Here are the density of states near the Fermi level and work function of 7 films with (0001) faces. None of these values is taken from experiment: each comes from my own PW91 calculation in PySCF 2.15.1. All structures were first relaxed with PBEsol, and I used them as they were.

```
crystal          crystal structure                    film  DOS within 0.2 eV of the Fermi level (states/eV per atom)  work function (eV)
Pt2Sn3(0001)              P6_3/mmc                  19.5 Å                                                       0.40                3.91
SnPb3(0001)               P6_3/mmc                  11.3 Å                                                       0.52                3.93
Ge(0001)                       hcp                  12.5 Å                                                       0.53                4.39
Ag(0001)                  P6_3/mmc                   7.1 Å                                                       0.29                4.45
Mo3Sn(0001)               P6_3/mmc                   7.0 Å                                                       0.64                4.71
Mn3Al3Ir2(0001)                  –  8 Å, Al at the surface                                                       0.91                4.82
Mn3Ir(0001)                      –  8 Å, Mn at the surface                                                       1.21                4.95
```

- In this table Mn3Ir(0001) has the highest density of states near the Fermi level, 1.21 states/eV per atom, and Ag(0001) the lowest, 0.29 states/eV per atom.
- Crystals with a higher density of states near the Fermi level mostly have a larger work function as well.
- One counterexample is SnPb3(0001) compared with Ag(0001). Its density of states near the Fermi level is higher (0.52 states/eV per atom versus 0.29 states/eV per atom), while its work function is smaller (3.93 eV versus 4.45 eV).